For 16 crystals of space group P-4m2 that contain copper, the density, formation energy and lattice parameter a were calculated with PBEsol in GPAW 26.7.0 and are given in the table.

| crystal | density (g/cm³) | formation energy (eV/atom) | a (Å) |
|---|---|---|---|
| CuAsSe2 | 5.5 | 0.006 | 4.4018 |
| Mg2Co3Cu3C2 | 6.6 | 0.088 | 3.8237 |
| NbVCo3Cu3 | 9.0 | 0.062 | 3.5833 |
| FeCo3Cu3W | 11.0 | 0.162 | 3.5543 |
| NbCo3Cu3Ru | 9.7 | 0.171 | 3.6158 |
| NbCo3Cu3Os | 11.3 | 0.234 | 3.6254 |
| MnCoCu3Pd3 | 10.0 | 0.017 | 3.7309 |
| ZnCuO2 | 5.8 | -0.877 | 3.1416 |
| AlFeCu3Pd3 | 9.5 | -0.237 | 3.7012 |
| NaCuHgTe2 | 6.5 | -0.170 | 4.5443 |
| Al2Ni2CuPt | 7.9 | -0.158 | 4.1298 |
| V2Cu3Ir3 | 14.1 | -0.119 | 3.6875 |
| CuAgCl2 | 4.6 | -0.407 | 3.8119 |
| Al3Ga3Cu2 | 5.8 | -0.001 | 3.8867 |
| RbTiCuN2 | 4.6 | -0.601 | 3.5719 |
| CuAgBr2 | 5.4 | -0.346 | 4.0653 |

The 6 crystals that contain cobalt have a mean density of 9.6 g/cm³, the others one of 7.0 g/cm³. Where the formation energy is higher, the density is usually higher too. An exception is CuAsSe2: its formation energy is higher than that of AlFeCu3Pd3 (0.006 eV/atom against -0.237 eV/atom), yet its density is lower (5.5 g/cm³ against 9.5 g/cm³). The tendency is likewise not followed by Mg2Co3Cu3C2 when compared with V2Cu3Ir3. With 0.088 eV/atom against -0.119 eV/atom, the formation energy of Mg2Co3Cu3C2 is higher, while its density of 6.6 g/cm³ is lower than the density of 14.1 g/cm³ found for V2Cu3Ir3.